**Calculated mean nearest-neighbour distance, elastic constant C11 and longitudinal speed of sound of crystals that contain chromium**

This table contains mean nearest-neighbour distance, elastic constant C11 and longitudinal speed of sound of 9 crystals that contain chromium. The values come from PET-OMat-S calculations run in UPET.

```
crystal	structure	mean nearest-neighbour distance (Å)	C11 (GPa)	longitudinal speed of sound (km/s)
VCrN2	P6_3/mmc	2.0450	563.4	9.9
NbCrN2	P-6m2	2.1184	460.3	8.1
CrN	rock salt	2.0641	453.1	7.8
TiCrC2	R-3m	2.0850	436.5	9.1
Ta8Cr	I4/mmm	2.7869	253.7	3.9
MnCrGeP	P3m1	2.3372	172.8	5.7
MnCrTe2	P4/mmm	2.8616	82.2	3.7
Li2CrTe2	P-4m2	2.7601	37.1	2.8
Na3CrI6	P-31c	2.9085	19.2	2.2
```

Na3CrI6 has the largest mean nearest-neighbour distance, at 2.9085 Å. VCrN2 has the smallest, at 2.0450 Å. Crystals with a higher longitudinal speed of sound tend to have a smaller mean nearest-neighbour distance. The tendency does not hold for NbCrN2 compared with CrN. With longitudinal speed of sound values of 8.1 km/s and 7.8 km/s, their mean nearest-neighbour distances are 2.1184 Å and 2.0641 Å, so the mean nearest-neighbour distance of NbCrN2 is larger.